This table collects calculated values for 9 crystals of space group Amm2 that contain nitrogen. The properties shown are longitudinal speed of sound and formation energy, and every value comes from PET-MAD-S 1.6 calculations in UPET.

| crystal | longitudinal speed of sound (km/s) | formation energy (eV/atom) |
|---|---|---|
| Nb6Si2CN3 | 6.777 | −0.56 |
| Ta2W3MoN6 | 5.635 | −0.58 |
| TaWMoN3 | 5.895 | −0.65 |
| Nb6SiC2N3 | 7.419 | −0.72 |
| TaNbVCN2 | 7.016 | −0.92 |
| TiPN3 | 9.453 | −1.02 |
| Hf3Nb5C5N3 | 6.791 | −1.13 |
| Sc2Al3InN6 | 9.174 | −1.32 |
| Al5GaN6 | 9.571 | −1.35 |

There is a tendency in the table: where the longitudinal speed of sound is higher, the formation energy is usually lower. It is a tendency, not a strict law, so some crystals may not follow it. One exception is given by Nb6SiC2N3 and Hf3Nb5C5N3, with values of longitudinal speed of sound of 7.419 km/s and 6.791 km/s and values of formation energy of −0.72 eV/atom and −1.13 eV/atom. Here the crystal with the higher longitudinal speed of sound, Nb6SiC2N3, has the higher formation energy. Among these crystals, the formation energy is highest for Nb6Si2CN3, where it reaches −0.56 eV/atom. It is lowest for Al5GaN6, at −1.35 eV/atom.